# Crystals that contain silver and their calculated effective electron masses

We used VASP with LAK to calculate the effective electron masses of 9 crystals that contain silver, and the table summarizes what came out. The column of mean atomic masses is derived from the formulas, not from the calculations.

```
crystal	structure	electron mass (mₑ)	mean atomic mass (u)
LiAgB2S4	I-4	0.47	33
AgBS2	I-42d	0.41	46
InAgSeS	I2_12_12_1	0.14	83
GaAgSeS	I2_12_12_1	0.17	72
AlAgSeS	I2_12_12_1	0.23	61
NaAgS	I4/mmm	0.46	54
NaAgCl2	R-3m	0.39	50
AgSbO3	R-3	0.26	56
Cs2AgAsCl6	Fm-3m	0.37	66
```

Of all the crystals listed, LiAgB2S4 has the largest effective electron mass (0.47 mₑ) and InAgSeS the smallest (0.14 mₑ). The effective electron mass and the mean atomic mass broadly move in opposite directions: a larger effective electron mass usually comes with a lower mean atomic mass. A counterexample is NaAgS, whose effective electron mass (0.46 mₑ) is larger than that of AgBS2 (0.41 mₑ) but whose mean atomic mass (54 u) is higher than the value for AgBS2 (46 u). Replacing one element by its heavier group neighbours lowers the effective electron mass at each step: AlAgSeS 0.23 mₑ, GaAgSeS 0.17 mₑ, InAgSeS 0.14 mₑ. The mean effective electron mass is 0.18 mₑ among the 3 crystals that contain selenium and 0.39 mₑ among those that do not.